### Densities of states near the Fermi level of crystals of space group P4/mmm

We calculated the densities of states near the Fermi level of 14 crystals of space group P4/mmm at the PBE level with Quantum ESPRESSO 7.5. The values are listed in the table below. Structural relaxation had been carried out with PBEsol before the present calculations. Unlike the other columns, the mean atomic mass is obtained from the formula alone and not from the calculations.

| crystal | mean atomic mass (u) | DOS within 0.2 eV of the Fermi level (states/eV per atom) |
|---|---|---|
| ReMoO6 | 47.27 | 0.161 |
| Ba2TiMoO6 | 51.45 | 0.260 |
| CoNiSi4 | 38.33 | 0.179 |
| CoCuMo2 | 78.59 | 0.997 |
| Ti2AlCu | 46.57 | 0.904 |
| Al6CuW | 51.16 | 0.629 |
| TiAl6W | 49.20 | 0.331 |
| TaNbIr2 | 164.57 | 0.770 |
| TiTaIr2 | 153.31 | 0.637 |
| CoNiSn4 | 98.74 | 0.378 |
| WMoSi2Ge2 | 80.20 | 0.142 |
| ReWO6 | 58.26 | 0.167 |
| ZrZn4As2P2 | 62.73 | 0.174 |
| KLaRu2O6 | 47.61 | 0.674 |

The density of states near the Fermi level and the mean atomic mass do not appear to be correlated in any obvious way for these crystals. Taking the 3 entries that contain copper separately, we obtain a mean density of states near the Fermi level of 0.843 states/eV per atom, against 0.352 states/eV per atom for the rest of the table.

The density of states near the Fermi level ranges from 0.142 states/eV per atom for WMoSi2Ge2 to 0.997 states/eV per atom for CoCuMo2. With a density of states near the Fermi level of 0.629 states/eV per atom for Al6CuW and 0.637 states/eV per atom for TiTaIr2, the two crystals are almost equal in this respect, but the mean atomic mass is 51.16 u for Al6CuW and 153.31 u for TiTaIr2.